Reading a table of films with (11-20) faces that contain carbon: mean nearest-neighbour distance, electron affinity, surface energy and minimum direct gap

The table below lists the mean nearest-neighbour distance, electron affinity, surface energy and minimum direct gap of 11 films with (11-20) faces that contain carbon, all calculated with PBEsol in the unnamed code.

| crystal | crystal structure | film | mean nearest-neighbour distance (Å) | electron affinity (eV) | surface energy (J/m²) | minimum direct gap (eV) |
|---|---|---|---|---|---|---|
| SiC2(11-20) | P3m1 | 5.9 Å | 1.618 | 4.75 | 1.6 | 0.5 |
| WSiC2(11-20) | P3m1 | 4.6 Å | 1.875 | 4.69 | 2.3 | 0.3 |
| In2CS(11-20) | P3m1 | 5.7 Å | 2.237 | 4.56 | 0.9 | 0.2 |
| Si3Ge2SnC2(11-20) | P3m1 | 7.2 Å | 2.076 | 4.48 | 0.8 | 0.4 |
| SiGe2C(11-20) | P3m1 | 3.5 Å | 2.019 | 4.41 | 0.5 | 0.5 |
| GeSn5C4(11-20) | R3m | 3.7 Å | 2.117 | 4.24 | 1.0 | 0.8 |
| TaSiC2(11-20) | R3m | 6.4 Å | 1.884 | 4.14 | 2.1 | 0.4 |
| Hf2CN4(11-20) | P-3m1 | 5.3 Å | 1.698 | 3.31 | 1.5 | 1.8 |
| HfSiC2(11-20) | R3m | 9.8 Å | 1.926 | 2.99 | 1.5 | 1.0 |
| KSrCO3F(11-20) | P-6m2 | 13.1 Å | 1.820 | 1.79 | 0.5 | 3.7 |
| K2PtC2(11-20) | P-3m1 | 10.2 Å | 2.021 | 1.73 | 0.4 | 0.6 |

The electron affinity and the minimum direct gap broadly move in opposite directions: the crystals with a larger electron affinity are, for the most part, those with a smaller minimum direct gap. Compare Hf2CN4(11-20) with K2PtC2(11-20). The electron affinity of Hf2CN4(11-20) is larger (3.31 eV against 1.73 eV), while its minimum direct gap is larger (1.8 eV against 0.6 eV). Averaged over the 6 crystals that contain silicon, the electron affinity comes to 4.24 eV, compared with 3.13 eV for the rest. No crystal in the table exceeds the electron affinity of SiC2(11-20), which is 4.75 eV, and none falls below that of K2PtC2(11-20), which is 1.73 eV.